Here are 14 crystals of three elements, each with its effective electron mass, density and mean nearest-neighbour distance. None of these numbers is measured. They come from WC calculations that I ran in GPAW.

```
crystal                   electron mass (mₑ)  density (g/cm³)  mean nearest-neighbour distance (Å)
GaBN2 (P3m1)                           0.359             5.10                               1.6574
SiGe6O8 (F-43m)                        0.552             4.14                               1.8354
CaCo2O4 (spinel)                       1.442             4.95                               1.9644
YGaO3 (cubic perovskite)               0.493             6.11                               2.0729
Al3P2N (I-4m2)                         0.232             2.63                               2.1657
ZnCd2F6 (P-3m1)                        0.376             6.17                               2.2044
Al3As2P (P3m1)                         0.315             3.28                               2.4133
Ga5As4P (I-4)                          0.035             5.01                               2.4214
Al3Sb2As (I-4m2)                       0.131             4.10                               2.5768
GaAlSb2 (R3m)                          0.032             4.90                               2.6517
Ca4Cl5F3 (P-43m)                       0.879             2.66                               2.6902
TiInAu (half-Heusler)                  0.550             9.75                               2.7094
KLuS2 (R-3m)                           0.496             4.82                               2.7959
Ca2MgSe3 (P-3m1)                       0.406             4.00                               2.8450
```

Of all the crystals in the table, CaCo2O4 has the largest effective electron mass, 1.442 mₑ. The smallest effective electron mass, 0.032 mₑ, belongs to GaAlSb2. I looked for a link between the density and the effective electron mass in these crystals and did not find a clear one. On average, the effective electron mass is 0.909 mₑ for the 3 crystals that contain calcium and 0.325 mₑ for the rest.